# Density, Debye temperature and bulk modulus calculated for crystals of space group Fm-3m

Using SevenNet, the density, Debye temperature and bulk modulus were calculated at the SevenNet-0 level for 14 crystals of space group Fm-3m, and the values are summarised in the following table.

```
crystal    density (g/cm³)  elastic Debye temperature (K)  bulk modulus (GPa)
HfVIr6                19.2                         267.88              293.06
MnW3                  16.4                         210.27              279.66
Mn3W                  11.6                         245.29              229.80
CaV2O6                 3.7                         717.53              187.24
Ca2TaAlO6              5.5                         612.41              176.86
Ba2TaRuO6              7.8                         383.26              148.80
ZrV3                   6.4                         201.32              135.17
Ba2CeRuO6              6.6                         368.35              126.54
Ba2TiPbO6              7.1                         421.92              112.52
Na2LiAlF6              2.9                         484.05               54.19
RbLi2BiI6              3.3                         116.45               21.37
K2SiF6                 2.6                         260.89               20.67
Rb2SiF6                3.3                         198.41               17.64
Cs2SiF6                3.6                         130.45               13.62
```

- Crystals with a higher bulk modulus generally have a higher density as well.
- The comparison of CaV2O6 with Ba2TiPbO6 runs counter to this trend. Although CaV2O6 has the higher bulk modulus of the two (187.24 GPa against 112.52 GPa), its density is lower (3.7 g/cm³ against 7.1 g/cm³).
- The same holds for Na2LiAlF6 relative to Cs2SiF6. Although the bulk modulus of Na2LiAlF6 (54.19 GPa) is higher than that of Cs2SiF6 (13.62 GPa), the density of Na2LiAlF6 (2.9 g/cm³) is lower than that of Cs2SiF6 (3.6 g/cm³).
- Separating the table into the 4 crystals that contain fluorine and the others gives mean bulk moduli of 26.53 GPa and 171.10 GPa respectively.